Table: minimum direct gaps of crystals of space group Cm

Using Quantum ESPRESSO 7.5 at the PBEsol level, we calculated the minimum direct gaps of 11 crystals of space group Cm. The values are listed below. The mean atomic mass needs no calculation, since it follows from the formula alone.

| crystal | minimum direct gap (eV) | mean atomic mass (u) |
|---|---|---|
| Al2GaB2N5 | 2.98 | 22 |
| Ga2B3N5 | 3.62 | 24 |
| Al5GaP3N3 | 0.34 | 28 |
| Al6AsP5 | 1.72 | 33 |
| Mg2GeSnO6 | 0.60 | 34 |
| GaB2SbN2 | 0.43 | 40 |
| Si5Ge2 | 0.59 | 41 |
| ScIn2BN4 | 0.65 | 43 |
| Ta2NbAsO10 | 2.38 | 49 |
| Ta2NbSbO10 | 2.26 | 53 |
| Al3GaSb4 | 0.77 | 80 |

The minimum direct gap and the mean atomic mass do not appear to be related in any clear way for these crystals.